The table below lists the ionisation energy, electron affinity and band gap of 13 films with (010) faces, as calculated with WC in SIESTA. The calculations were performed on structures that had been relaxed beforehand with PBEsol.

```
crystal           crystal structure                     film  ionisation energy (eV)  electron affinity (eV)  band gap (eV)
TiGeO4(010)                    Cmmm                   12.9 Å                     7.7                     6.4            1.3
In3SbAsP(010)                    Cm                    6.5 Å                     4.8                     4.5            0.4
TiPdSi2(010)                 Pmc2_1                    4.8 Å                     4.6                     4.4            0.2
Al3Ga2InAs6(010)                 Cm                   18.3 Å                     5.0                     4.2            0.9
ZrTiO4(010)                      Pc                   14.9 Å                     7.1                     4.1            3.0
ZnSb(010)                      Pbca                   11.5 Å                     4.4                     4.0            0.4
Ga4TeSe5(010)                     –  12 Å, Te at the surface                     5.0                     3.9            1.1
ZnCd3Se3S(010)                   Cm                    6.2 Å                     6.0                     3.8            2.1
ZnCdHgTe3(010)                 Imm2                    4.5 Å                     5.2                     3.2            2.0
Ba2LaNbO6(010)                 C2/m                    9.1 Å                     4.8                     2.5            2.3
La2ScInO6(010)               P2_1/c                    5.9 Å                     5.3                     2.3            2.9
Ti2N2O(010)                  Cmc2_1                   12.0 Å                     4.4                     2.3            2.1
Li4SiGeO6(010)                   Cm                    4.7 Å                     5.8                     1.7            4.1
```

At 4.1 eV, the band gap of Li4SiGeO6(010) is the largest in this set. That of TiPdSi2(010), at 0.2 eV, is the smallest. A tendency is apparent: where the electron affinity is larger, the band gap is usually smaller. The tendency is not followed by ZrTiO4(010) and ZnCdHgTe3(010). Here ZrTiO4(010) has the larger electron affinity, 4.1 eV compared with 3.2 eV, while its band gap of 3.0 eV is larger than the value of 2.0 eV for ZnCdHgTe3(010). The results for TiGeO4(010) and ZnSb(010) do not follow the tendency either. TiGeO4(010) shows the larger electron affinity of the two (6.4 eV compared with 4.0 eV), whereas its band gap, at 1.3 eV, is larger than the value of 0.4 eV obtained for ZnSb(010). Averaged over the 6 crystals that contain oxygen, the band gap is 2.6 eV. For the others, the average is 1.0 eV.